The table below lists the electron affinity, minimum direct gap and surface energy of 15 films with (001) faces, calculated with PBE in VASP.

```
crystal	crystal structure	film	electron affinity (eV)	minimum direct gap (eV)	surface energy (J/m²)
ScN(001)	rock salt	6.8 Å	3.33	0.2	1.187
RuTe2(001)	Pa-3	12.9 Å	4.50	0.3	0.810
CdAs(001)	Pbca	12.3 Å	4.10	0.5	0.345
SnS2(001)	Fd-3m	13.2 Å	5.16	0.8	0.293
CdSnO3(001)	C2/m	21.6 Å	6.31	0.9	0.833
MgGeO3(001)	C2/c	7.7 Å	4.66	1.8	1.231
LaInO3(001)	Pnma	5.8 Å	2.58	2.3	0.905
GeSnO4(001)	P2/c	5.1 Å	5.86	2.7	0.830
TiO2(001)	C2/m	12.7 Å	4.43	2.8	0.390
SiGeO4(001)	P2_1/c	7.1 Å	4.18	3.0	1.336
HfO2(001)	I4_1/amd	13.2 Å	2.35	3.7	1.230
SiO2(001)	P4_12_12	12.4 Å	4.41	3.7	1.907
LiAlO2(001)	P4_12_12	6.3 Å	2.52	3.8	1.519
SrMoO4(001)	I4_1/a	6.1 Å	3.28	3.8	0.361
NaBr(001)	rock salt	12.1 Å	2.24	4.2	0.118
```

SiO2(001) has the highest surface energy, 1.907 J/m², and NaBr(001) the lowest, 0.118 J/m². Knowing the surface energy of a crystal here tells you little about its minimum direct gap. A similar surface energy does not mean a similar minimum direct gap. MgGeO3(001) and HfO2(001) have a surface energy of 1.231 J/m² and 1.230 J/m², but a minimum direct gap of 1.8 eV and 3.7 eV. Averaged over the 10 crystals that contain oxygen, the surface energy is 1.054 J/m². The remaining crystals average 0.551 J/m².